### Calculated formation energy and volume per atom for crystals of space group P-4m2

For 20 crystals of space group P-4m2, PBEsol calculations in VASP 6.6.1 yield the formation energy and volume per atom shown in the table. The mean atomic mass does not come from the calculations. It follows directly from the formula.

```
crystal      mean atomic mass (u)  formation energy (eV/atom)  volume per atom (Å³)
ScBN2                       20.95                       -0.83                 9.574
Mn7Fe3Co2                   55.83                        0.00                10.107
ZrGeO4                      37.98                       -2.42                10.552
Zr2GeSnO8                   41.81                       -2.49                10.980
HfVRu2O8                    46.63                       -1.91                12.055
Mg2Co3Pd3C2                 56.87                       -0.08                12.118
Cu7Ag2Pt3                  103.82                       -0.06                13.222
Mg3Cu8Pd                    57.31                       -0.16                13.480
MgCd3Cu8                    72.49                       -0.04                14.071
Cd3Cu7Ag2                   83.15                        0.07                14.325
GePbC2                      75.96                        1.00                14.742
Ta5Pt2W                    184.84                       -0.35                16.690
ZnS3                        40.39                       -0.09                17.302
Ca3Hf3Pb2C2                109.41                       -0.28                20.477
Gd2AuAs4                   115.88                       -0.87                21.389
GePb4C3                    117.18                        1.25                21.460
Gd2AuSb4                   142.64                       -0.77                25.852
CsIn2Ag2As3                100.38                       -0.15                26.127
Na2AgBiSb2                 101.06                       -0.14                28.390
In5TlBi6                   169.36                       -0.01                29.158
```

The volume per atom and the mean atomic mass mostly increase together across the table. The trend fails for Na2AgBiSb2 against Ta5Pt2W: Na2AgBiSb2 leads in volume per atom (28.390 Å³ against 16.690 Å³), but its mean atomic mass is lower (101.06 u against 184.84 u). Cu7Ag2Pt3 and ZnS3 form another counterexample. ZnS3 carries the larger volume per atom of the two, 17.302 Å³ to 13.222 Å³, yet ZnS3 ends up with a lower mean atomic mass, 40.39 u versus 103.82 u. Crystals that contain oxygen, 3 in all, average 11.196 Å³ in volume per atom, against 18.146 Å³ for the remainder.